The band gap, electron affinity and ionisation energy of 14 films that contain oxygen were computed with PBE+D3(BJ). SIESTA was used for all runs, and the table shows the results. Relaxation of the structures was done earlier, with PBE.

```
crystal	crystal structure	film	band gap (eV)	electron affinity (eV)	ionisation energy (eV)
LaLuO3(001)	Pnma	8.7 Å	3.3	1.679	4.978
MgGeO3(001)	C2/c	10.3 Å	2.1	4.372	6.463
Ga2O3(0001)	R-3c	9.1 Å	2.6	4.230	6.804
SiGeO4(100)	P2_1	13.2 Å	1.0	5.789	6.817
K4I2O(100)	I4/mmm	10.7 Å	1.5	1.267	2.718
Mg2ZnCdO4(11-20)	R3m	4.7 Å	1.1	3.877	5.024
SiGeN2O(010)	Cm	6.0 Å	1.7	4.754	6.438
GeO2(100)	rutile	9.0 Å	1.8	6.347	8.113
AlGaCu2O4(11-20)	P-3m1	7.4 Å	1.0	3.882	4.851
MgAlInO4(11-20)	R3m	8.3 Å	1.8	3.832	5.597
MgZnO2(11-20)	R-3m	6.1 Å	0.9	3.797	4.723
Mg3ZnO4(110)	P4/mmm	10.7 Å	2.6	2.228	4.809
LaAgO2(11-20)	P6_3/mmc	7.7 Å	2.5	1.567	4.108
CdSO4(100)	Pmn2_1	6.6 Å	2.9	4.501	7.365
```

As a tendency, the ionisation energy is higher in crystals whose electron affinity is larger. SiGeN2O(010) and Ga2O3(0001) break the tendency. With 4.754 eV, SiGeN2O(010) has a larger electron affinity than Ga2O3(0001), which has 4.230 eV. Yet the ionisation energy of SiGeN2O(010), 6.438 eV, is lower than that of Ga2O3(0001), 6.804 eV.